Calculated band gap and effective electron mass for crystals of four elements

For 13 crystals of four elements, the band gap and effective electron mass were calculated at the PBE level in SIESTA. The results are tabulated below. Unlike the other columns, the mean atomic mass came directly from the composition.

```json
[
  {"crystal": "YScSi2O7", "structure": "C2/c", "mean atomic mass (u)": 27.46, "band gap (eV)": 4.3, "electron mass (mₑ)": 2.9},
  {"crystal": "Sc2TaNbO8", "structure": "P2", "mean atomic mass (u)": 40.98, "band gap (eV)": 3.5, "electron mass (mₑ)": 2.0},
  {"crystal": "Na3CaLaSe4", "structure": "P-43m", "mean atomic mass (u)": 62.65, "band gap (eV)": 2.4, "electron mass (mₑ)": 0.9},
  {"crystal": "La2YScO6", "structure": "Pm", "mean atomic mass (u)": 50.77, "band gap (eV)": 3.5, "electron mass (mₑ)": 0.7},
  {"crystal": "Sr2ZrHfO6", "structure": "Amm2", "mean atomic mass (u)": 54.09, "band gap (eV)": 3.5, "electron mass (mₑ)": 0.6},
  {"crystal": "Rb2TaNbO6", "structure": "Pmm2", "mean atomic mass (u)": 54.08, "band gap (eV)": 2.2, "electron mass (mₑ)": 0.6},
  {"crystal": "BaZnSeO", "structure": "Pm", "mean atomic mass (u)": 74.42, "band gap (eV)": 1.1, "electron mass (mₑ)": 0.4},
  {"crystal": "Mg4SiGeO8", "structure": "F-43m", "mean atomic mass (u)": 23.28, "band gap (eV)": 3.4, "electron mass (mₑ)": 0.3},
  {"crystal": "NbAlCd2S6", "structure": "R3", "mean atomic mass (u)": 53.71, "band gap (eV)": 1.1, "electron mass (mₑ)": 0.3},
  {"crystal": "Li5GaTeN2", "structure": "P4/mmm", "mean atomic mass (u)": 28.89, "band gap (eV)": 0.5, "electron mass (mₑ)": 0.2},
  {"crystal": "SiGeSn2O8", "structure": "Pm", "mean atomic mass (u)": 38.84, "band gap (eV)": 0.7, "electron mass (mₑ)": 0.2},
  {"crystal": "MgZn2In2O6", "structure": "R3m", "mean atomic mass (u)": 43.70, "band gap (eV)": 0.9, "electron mass (mₑ)": 0.2},
  {"crystal": "SiGeSn2O8", "structure": "I-4", "mean atomic mass (u)": 38.84, "band gap (eV)": 0.9, "electron mass (mₑ)": 0.2}
]
```

In most cases, the crystals with the larger band gap also showed the larger effective electron mass. Sr2ZrHfO6 and Na3CaLaSe4 went against this trend. Sr2ZrHfO6 had the larger band gap of the two (3.5 eV against 2.4 eV), yet its effective electron mass was smaller: 0.6 mₑ against 0.9 mₑ. The tendency also failed for Mg4SiGeO8 compared with Rb2TaNbO6. The band gap was larger for Mg4SiGeO8, at 3.4 eV against 2.2 eV for Rb2TaNbO6, and yet the effective electron mass of Mg4SiGeO8, at 0.3 mₑ, was smaller than the 0.6 mₑ of Rb2TaNbO6. A mean effective electron mass of 1.9 mₑ was found for the 3 crystals that contain scandium, compared with 0.4 mₑ for the remainder.

No conclusion was drawn on whether all listed crystals could be made, since calculations of this kind did not address that, and some were hypothetical.